Data set: crystals that contain tin and their band gap, mean nearest-neighbour distance and density

Each row of the table is one of 10 crystals that contain tin. The columns give band gap, mean nearest-neighbour distance and density, calculated with MS2 and the program GPAW.

| crystal | band gap (eV) | mean nearest-neighbour distance (Å) | density (g/cm³) |
|---|---|---|---|
| SiGe2Sn (P3m1) | 0.000 | 2.478 | 4.91 |
| SnF2 (fluorite) | 3.163 | 2.509 | 5.35 |
| GeSn (Pmma) | 0.000 | 2.588 | 5.57 |
| GeSn (zinc blende) | 0.000 | 2.643 | 5.59 |
| HfNi2Sn (Heusler) | 0.000 | 2.681 | 11.61 |
| Sn2C (antifluorite) | 0.000 | 2.707 | 6.78 |
| CuSn2 (fluorite) | 0.000 | 2.758 | 7.74 |
| ScPd2Sn (Heusler) | 0.000 | 2.821 | 9.05 |
| HfPt2Sn (Heusler) | 0.000 | 2.840 | 16.18 |
| SnPbTe2 (R-3m) | 0.192 | 3.160 | 7.52 |

A tendency appears when we sort by the mean nearest-neighbour distance. As the mean nearest-neighbour distance becomes larger, the density mostly becomes higher. An example against the trend is SnPbTe2 compared with HfNi2Sn. With 3.160 Å against 2.681 Å, SnPbTe2 has the larger mean nearest-neighbour distance. Its density, however, is lower: 7.52 g/cm³ against 11.61 g/cm³.